Lattice parameter a and net spin moment per atom outside the frozen 4f shells across crystals of space group Im-3

Each row is one of 10 crystals of space group Im-3, with its lattice parameter a and net spin moment per atom outside the frozen 4f shells as calculated with PBE+U in VASP.

| crystal | a (Å) | net moment per atom, without frozen 4f (μB) |
|---|---|---|
| NdMn7O12 | 7.564 | 1.4 |
| HoMn4Cr3O12 | 7.485 | 1.2 |
| PrMn4Fe3O12 | 7.534 | 1.2 |
| TbMn4Co3O12 | 7.433 | 1.1 |
| ErMn3Ni4O12 | 7.357 | 0.8 |
| SmMn4Cu3O12 | 7.441 | 0.8 |
| PrMn4Cu3O12 | 7.468 | 0.8 |
| ErMn4Cu3O12 | 7.405 | 0.8 |
| TbCo7O12 | 7.165 | 0.1 |
| TmAl4Ni3O12 | 7.161 | 0.1 |

- Of all the crystals here, NdMn7O12 gives the largest lattice parameter a, 7.564 Å, and TmAl4Ni3O12 the smallest lattice parameter a, 7.161 Å.
- Broadly, crystals with a larger lattice parameter a also have a larger net spin moment per atom outside the frozen 4f shells, though not every pair follows this.
- Not every pair fits. With 7.468 Å, PrMn4Cu3O12 has a larger lattice parameter a than TbMn4Co3O12 (7.433 Å), and still its net spin moment per atom outside the frozen 4f shells of 0.8 μB is smaller than that of TbMn4Co3O12, 1.1 μB.